## Calculated band gap and effective electron mass for crystals of space group R3m

What follows is a table of band gap and effective electron mass for 11 crystals of space group R3m, computed with vdW-DF-cx in SIESTA. Before these calculations, the structures were relaxed with PBE, which is a different method from the one used for the values here. The mean atomic mass column did not need any calculation, since it comes straight from the chemical formula.

| crystal | band gap (eV) | mean atomic mass (u) | electron mass (mₑ) |
|---|---|---|---|
| ZnGaTlO4 | 0.34 | 58 | 0.11 |
| MgSnO3 | 0.42 | 38 | 0.18 |
| Al2In2BN5 | 0.46 | 36 | 0.16 |
| ZnSiN2 | 0.68 | 30 | 0.21 |
| AlInP2 | 1.16 | 51 | 0.37 |
| Y2Al2BN5 | 1.23 | 31 | 0.22 |
| Mg2Zn2Te3Se | 1.41 | 80 | 0.12 |
| MgHfO3 | 1.94 | 50 | 0.39 |
| Sc2Al2BN5 | 2.12 | 22 | 1.80 |
| MgTiO3 | 2.32 | 24 | 0.45 |
| ZrHfPb2O6 | 3.01 | 78 | 0.36 |

- The band gap ranges from 0.34 eV for ZnGaTlO4 up to 3.01 eV for ZrHfPb2O6.
- There is a tendency for a larger band gap to go with a larger effective electron mass. It is a tendency, not a strict rule.
- The tendency does not hold for Mg2Zn2Te3Se and ZnSiN2. Although Mg2Zn2Te3Se has a larger band gap (1.41 eV against 0.68 eV), its effective electron mass (0.12 mₑ) is smaller than that of ZnSiN2 (0.21 mₑ).
- Among the 3 crystals that contain zinc, the band gap averages 0.81 eV, while the other crystals average 1.58 eV.